### Computed band gaps of selected crystals that contain iodine

This table holds calculated band gaps for 14 crystals that contain iodine. The calculations were done in Quantum ESPRESSO at the LDA level. The crystal structures had been relaxed with PBE before these calculations. The mean atomic mass is given by the formula of each crystal and was not computed.

```
crystal,structure,band gap (eV),mean atomic mass (u)
Na5ICl4,P4/mmm,2.49,38.4
Na4IN,P-6m2,0.00,38.8
RbIO3,R3m,2.74,52.1
InAgIN,I2_12_12_1,0.00,90.9
Ta2PIN2,Pc,0.00,91.3
Sr2SI2,Ibam,2.83,92.2
K3ScI6,Fm-3m,2.21,92.4
BaIF,P4/nmm,3.88,94.4
Cs2IF,R-3m,3.18,102.9
Pd8SbI,P-4,0.00,110.0
Cu2HgI4,I-42m,0.43,119.3
Tl5ICl4,P4/mmm,1.99,129.1
Ba2SbI,P4/mmm,0.00,130.8
CsSnPbI5,Fmmm,1.64,136.7
```

The mean atomic mass does not follow the band gap in any clear way here. Averaged over the 3 crystals that contain nitrogen, the band gap is 0.00 eV. The remaining crystals give a mean of 1.94 eV.